# Table of minimum direct gaps for crystals of three elements

Values of minimum direct gaps for 15 crystals of three elements follow. They were calculated with B3LYP in the unnamed code. All calculations used structures relaxed earlier with PBEsol. The mean atomic mass column comes from the formula alone.

```
crystal            minimum direct gap (eV)  mean atomic mass (u)
Si3GeO8 (Cmmm)                         6.2                  23.7
ScAlN2 (C2/m)                          3.3                  25.0
Na2NiO2 (Immm)                         3.9                  27.3
LaN3O6 (R3m)                           4.6                  27.7
NaCoO2 (R-3m)                          4.4                  28.5
TiGeO4 (Cmmm)                          3.2                  30.7
CuScO2 (P6_3/mmc)                      4.1                  35.1
LaScO3 (Pnma)                          6.2                  46.4
K2TeCl6 (Fm-3m)                        3.9                  46.5
GaInN2 (R-3m)                          2.0                  53.1
NbSbS4 (I-4)                           1.4                  57.2
Ga4As3P (Amm2)                         1.9                  66.8
CsNaSe (P4/nmm)                        2.8                  78.3
MgHg4S5 (I-4m2)                        1.2                  98.7
CdHg4S5 (I-4m2)                        0.9                 107.5
```

Although LaScO3 and K2TeCl6 have almost equal mean atomic mass (46.4 u, 46.5 u), the minimum direct gap is 6.2 eV for LaScO3 and 3.9 eV for K2TeCl6. A higher mean atomic mass tends to go with a smaller minimum direct gap, with some exceptions. LaScO3 is an exception: its mean atomic mass is higher than that of ScAlN2 (46.4 u against 25.0 u), yet its minimum direct gap is larger (6.2 eV against 3.3 eV). Averaged over the 3 crystals that contain sulfur, the minimum direct gap is 1.2 eV. Over the others it is 3.9 eV.